Mean nearest-neighbour distance and degree of spin polarisation near the Fermi level, crystals that contain iron

13 crystals that contain iron. Columns: mean nearest-neighbour distance and degree of spin polarisation near the Fermi level. Values calculated with PBEsol, run in VASP.

| crystal | structure | mean nearest-neighbour distance (Å) | degree of spin polarisation (%) |
|---|---|---|---|
| FeCu2WSb2 | P4mm | 2.5756 | 3.91 |
| MnFeNi3Pd3 | Pmmm | 2.5440 | 38.60 |
| LiTlFe2 | P6_3/mmc | 2.5436 | 51.00 |
| Fe2Co2NiPt | Amm2 | 2.4978 | 51.22 |
| Fe6SiGe | P4/mmm | 2.4958 | 60.47 |
| FeCoPt | P3m1 | 2.4911 | 65.21 |
| Fe4Ni3 | Immm | 2.4713 | 40.15 |
| FeCoNiCu | Pmm2 | 2.4464 | 55.53 |
| MnFe2Co2 | Fmmm | 2.4095 | 4.68 |
| Mn3Fe5 | Cmm2 | 2.3890 | 44.86 |
| Al2Fe6C | P4/mmm | 2.1519 | 49.09 |
| Fe4CoO5 | I4/mmm | 2.0941 | 88.76 |
| Fe2SnPbO6 | P4/mmm | 2.0547 | 4.47 |

Mean nearest-neighbour distance versus degree of spin polarisation near the Fermi level: no discernible pattern. Range of degree of spin polarisation near the Fermi level: from 3.91 % for FeCu2WSb2 to 88.76 % for Fe4CoO5.